### The Fermi velocity, mean nearest-neighbour distance and density of states near the Fermi level of crystals of space group P6_3/mmc

For 11 crystals of space group P6_3/mmc, the Fermi velocity, mean nearest-neighbour distance and density of states near the Fermi level were calculated with r2SCAN in GPAW. The values are collected in the following table. The mean atomic mass follows from the chemical formula, so it does not depend on the calculations.

```
crystal  mean Fermi velocity (×10⁵ m/s)  mean nearest-neighbour distance (Å)  DOS within 0.2 eV of the Fermi level (states/eV per atom)  mean atomic mass (u)
AgB                                6.25                               2.0459                                                        0.2                 59.34
Ag                                14.25                               2.9045                                                        0.3                107.87
TlSe                               5.73                               2.9082                                                        0.5                141.68
In                                13.27                               3.2837                                                        0.4                114.82
TiSb                               2.14                               2.7353                                                        1.3                 84.81
MgB                               11.17                               2.0624                                                        0.2                 17.56
KS                                 0.71                               3.1359                                                        3.3                 35.58
Al                                13.59                               2.8217                                                        0.4                 26.98
Pd                                 2.36                               2.7605                                                        2.1                106.42
PtB                                6.44                               1.9805                                                        0.4                102.95
GaSe                               7.31                               2.6585                                                        0.3                 74.35
```

A crystal with a higher density of states near the Fermi level usually has a lower Fermi velocity, with some exceptions. The trend does not hold for Al and AgB. Although the density of states near the Fermi level of Al is higher, at 0.4 states/eV per atom compared with 0.2 states/eV per atom, its Fermi velocity is higher: 13.59 ×10⁵ m/s against 6.25 ×10⁵ m/s. With 14.25 ×10⁵ m/s, the Fermi velocity of Ag is the highest in the table. That of KS, 0.71 ×10⁵ m/s, is the lowest.